For 11 crystals of three elements, we calculated the effective electron mass and minimum optical phonon frequency with vdW-DF-cx, running SIESTA. Here is what came out.

```
crystal    structure  electron mass (mₑ)  min. optical phonon at Γ (cm⁻¹)
MgSnN2         I-42d               0.127                           164.34
CaAl2S4       spinel               0.493                           116.23
Sc2H3Br3         R32               0.825                           102.02
ScInN2           R3m               0.199                           100.97
CaZnTe2         R-3m               0.239                            69.23
LiAsBr4         C2/m               0.581                            54.96
GePbO2        P4/nmm               0.292                            35.82
Cs5Br2Cl3       Cmmm               0.339                            30.17
GeSnS2        Cmc2_1               0.326                           -46.56
ZrPCl          P-4m2               0.219                           -62.31
HfPN3           Amm2               0.503                           -69.22
```

Put side by side, the effective electron mass and minimum optical phonon frequency values show no clear pattern. The minimum optical phonon frequency ranges from -69.22 cm⁻¹ for HfPN3 up to 164.34 cm⁻¹ for MgSnN2. The phonon frequencies below follow the usual convention, with imaginary frequencies listed as negative numbers. A structure with any of these is not stable in this form.